Crystals that contain lithium: minimum direct gap, transverse speed of sound and elastic constant C33

Listed below are 7 crystals that contain lithium. For each, the minimum direct gap, transverse speed of sound and elastic constant C33 were obtained by calculation with PBE in SIESTA.

| crystal | structure | minimum direct gap (eV) | transverse speed of sound (km/s) | C33 (GPa) |
|---|---|---|---|---|
| Li2PtH4 | I4/mmm | 2.20 | 1.75 | 67.3 |
| CsLiS | P6_3/mmc | 2.36 | 2.24 | 48.7 |
| LiInSe2 | R-3m | 1.05 | 2.37 | 62.6 |
| LiRuN | P6_3mc | 0.96 | 2.49 | 83.6 |
| Li5GaTeN2 | P4/mmm | 0.72 | 2.68 | 135.2 |
| NaLiS | P6_3/mmc | 3.03 | 3.33 | 30.5 |
| Li2SnN2 | P-3m1 | 1.68 | 4.14 | 181.0 |

With respect to the minimum direct gap, the extremes are NaLiS at 3.03 eV and Li5GaTeN2 at 0.72 eV. The elastic constant C33 and the minimum direct gap tend to move in opposite directions across the table.

An exception is Li2SnN2 compared with LiRuN. Although Li2SnN2 has the higher elastic constant C33, 181.0 GPa against 83.6 GPa, its minimum direct gap of 1.68 eV is larger than the 0.96 eV of LiRuN. Of the crystals listed, 3 contain nitrogen. Their mean minimum direct gap is 1.12 eV, while that of the others is 2.16 eV.